## Table of birefringence and volume per atom for crystals that contain oxygen

This entry collects birefringence and volume per atom of 15 crystals that contain oxygen, each obtained with PBE in Quantum ESPRESSO 7.5.

| crystal | birefringence, extraordinary less ordinary index | volume per atom (Å³) |
|---|---|---|
| CdTiO3 (R-3) | -0.1608 | 12.188 |
| LuAlO3 (R3c) | -0.0382 | 10.224 |
| BaTi2PbO6 (I4mm) | -0.1237 | 14.238 |
| YAsO4 (I4_1/amd) | 0.1480 | 13.636 |
| Na2O (antifluorite) | 0.0000 | 14.686 |
| TeO2 (P4_32_12) | 0.1546 | 15.757 |
| GeO2 (P3_121) | 0.0310 | 14.381 |
| HfSnO4 (F-43m) | 0.0000 | 30.190 |
| BaZrO3 (cubic perovskite) | 0.0000 | 15.150 |
| CsClO3 (R3m) | -0.1129 | 21.749 |
| GeO2 (P3_221) | 0.0310 | 14.380 |
| KIO3 (R3m) | -0.1333 | 18.869 |
| HfSiO4 (F-43m) | 0.0000 | 23.278 |
| Ba2LaNbO6 (Fm-3m) | 0.0000 | 16.756 |
| Ba2ZrHfO6 (Fm-3m) | 0.0000 | 15.032 |

The birefringences span -0.1608 (CdTiO3) to 0.1546 (TeO2). Sorting by birefringence does not bring the volumes per atom into any clear order. PBE usually gives volumes slightly larger than measured, and so densities slightly too low.